In this exercise we look at 20 crystals that contain aluminium. Their bulk modulus, formation energy and density of states near the Fermi level were calculated with PBEsol, using the unnamed code, and are listed in the table.

| crystal | structure | bulk modulus (GPa) | formation energy (eV/atom) | DOS within 0.2 eV of the Fermi level (states/eV per atom) |
|---|---|---|---|---|
| Al2NiAg | Heusler | 142 | −0.29 | 0.235 |
| AlAu | R-3m | 117 | −0.32 | 0.347 |
| TiNbAlW | P4mm | 171 | −0.23 | 0.562 |
| AlIn | R-3m | 55 | 0.17 | 0.449 |
| TiAl2Mo3C2 | P3m1 | 192 | −0.40 | 0.374 |
| TiAl5WMo | P4/mmm | 145 | −0.18 | 0.720 |
| Al2CoW | P4/mmm | 198 | −0.25 | 0.533 |
| AlFe | CsCl type | 190 | −0.35 | 1.062 |
| AlCuPt | P3m1 | 171 | −0.34 | 0.450 |
| Al3Rh | Cu3Au type | 147 | −0.49 | 0.314 |
| Al3Co2 | P-3m1 | 150 | −0.45 | 0.781 |
| Ta3Al2W3 | R32 | 225 | −0.11 | 0.839 |
| Sr2AlO4 | I4/mmm | 122 | −2.75 | 1.050 |
| TiTaVAl5 | P4/mmm | 131 | −0.31 | 0.445 |
| AlGaAu | half-Heusler | 105 | −0.35 | 0.292 |
| Al3NiCuPt | P4mm | 165 | −0.61 | 0.302 |
| Sc4Al3Ru | Im-3m | 100 | −0.50 | 0.603 |
| Zr2TiAl | P4/mmm | 108 | −0.20 | 1.050 |
| AlCuRh2 | P4/mmm | 218 | −0.52 | 0.996 |
| TaAl3Ni2 | P4/mmm | 172 | −0.54 | 0.388 |

For these crystals, the bulk modulus does not follow the density of states near the Fermi level in any clear way. The density of states near the Fermi level of AlIn (0.449 states/eV per atom) is close to that of TiTaVAl5 (0.445 states/eV per atom). Their bulk modulus, however, differs clearly: 55 GPa for AlIn, 131 GPa for TiTaVAl5.

Whether each of these crystals can be made is not shown by calculations of this kind, and a few of them exist only on paper.